Crystals of space group P3m1: calculated minimum direct gaps

The minimum direct gaps shown here for 9 crystals of space group P3m1 were not measured but calculated, with r2SCAN+D4 as implemented in VASP 6.6.1. These calculations were performed on structures relaxed in advance with PBE. The mean atomic mass required no calculation of the crystal and was obtained from the formula alone.

<table>
<tr><th>crystal</th><th>mean atomic mass (u)</th><th>minimum direct gap (eV)</th></tr>
<tr><td>Cd3TeSe2</td><td>103.80</td><td>0.493</td></tr>
<tr><td>Zn4Hg4SeS7</td><td>85.45</td><td>0.464</td></tr>
<tr><td>Cd2SeS</td><td>83.96</td><td>1.129</td></tr>
<tr><td>GaInAsP</td><td>72.61</td><td>0.497</td></tr>
<tr><td>Mg2CdAsP</td><td>53.38</td><td>1.149</td></tr>
<tr><td>MgZnCd2O4</td><td>47.31</td><td>0.761</td></tr>
<tr><td>Na2Li2Se3S</td><td>41.10</td><td>0.814</td></tr>
<tr><td>MgZnO2</td><td>30.42</td><td>2.211</td></tr>
<tr><td>Mg3ZnO4</td><td>25.29</td><td>2.597</td></tr>
</table>

Among these crystals, Zn4Hg4SeS7 had the smallest minimum direct gap (0.464 eV) and Mg3ZnO4 the largest (2.597 eV). A tendency was apparent for the mean atomic mass to be lower in crystals whose minimum direct gap was larger. An exception to this tendency was Cd2SeS: its minimum direct gap was larger than that of MgZnCd2O4 (1.129 eV against 0.761 eV), yet its mean atomic mass was higher (83.96 u against 47.31 u). Averaged over the 3 crystals that contain oxygen, the minimum direct gap was 1.856 eV, compared with 0.758 eV for the remaining crystals.